**Elastic constant C33, minimum optical phonon frequency and Debye temperature of crystals of space group P4/mmm that contain molybdenum**

Here are the calculated elastic constant C33, minimum optical phonon frequency and Debye temperature of 10 crystals of space group P4/mmm that contain molybdenum. Method: PET-OMat-S, run in UPET 0.3.1.

```json
[
  {"crystal": "TiAl5AgMo", "C33 (GPa)": 181.3, "min. optical phonon at Γ (cm⁻¹)": 127.89, "elastic Debye temperature (K)": 472.21},
  {"crystal": "AgMo3", "C33 (GPa)": 199.7, "min. optical phonon at Γ (cm⁻¹)": 130.43, "elastic Debye temperature (K)": 308.13},
  {"crystal": "K2TiMoO6", "C33 (GPa)": 244.7, "min. optical phonon at Γ (cm⁻¹)": -321.22, "elastic Debye temperature (K)": 705.58},
  {"crystal": "Al2RhMo", "C33 (GPa)": 249.0, "min. optical phonon at Γ (cm⁻¹)": 53.23, "elastic Debye temperature (K)": 420.76},
  {"crystal": "K2ZrMoO6", "C33 (GPa)": 253.9, "min. optical phonon at Γ (cm⁻¹)": -294.48, "elastic Debye temperature (K)": 632.31},
  {"crystal": "AlIrMo2", "C33 (GPa)": 261.9, "min. optical phonon at Γ (cm⁻¹)": 118.83, "elastic Debye temperature (K)": 402.12},
  {"crystal": "K2HfMoO6", "C33 (GPa)": 282.1, "min. optical phonon at Γ (cm⁻¹)": -270.69, "elastic Debye temperature (K)": 585.65},
  {"crystal": "Ta2VMo3", "C33 (GPa)": 337.5, "min. optical phonon at Γ (cm⁻¹)": 62.96, "elastic Debye temperature (K)": 275.17},
  {"crystal": "Co6WMo", "C33 (GPa)": 359.5, "min. optical phonon at Γ (cm⁻¹)": 130.61, "elastic Debye temperature (K)": 484.22},
  {"crystal": "MoTeO6", "C33 (GPa)": 544.0, "min. optical phonon at Γ (cm⁻¹)": -321.58, "elastic Debye temperature (K)": 720.99}
]
```

Crystals with a higher Debye temperature mostly have a lower minimum optical phonon frequency. Co6WMo is an exception. Its Debye temperature is higher than that of Ta2VMo3 (484.22 K against 275.17 K), but its minimum optical phonon frequency is higher (130.61 cm⁻¹ against 62.96 cm⁻¹). Of the crystals, 4 contain oxygen. Their mean minimum optical phonon frequency is -301.99 cm⁻¹, against 103.99 cm⁻¹ for the others. Of all crystals here, Co6WMo has the highest minimum optical phonon frequency (130.61 cm⁻¹) and MoTeO6 the lowest minimum optical phonon frequency (-321.58 cm⁻¹). The table lists phonon frequencies. A negative entry is an imaginary frequency. It shows that the structure is not stable in this form.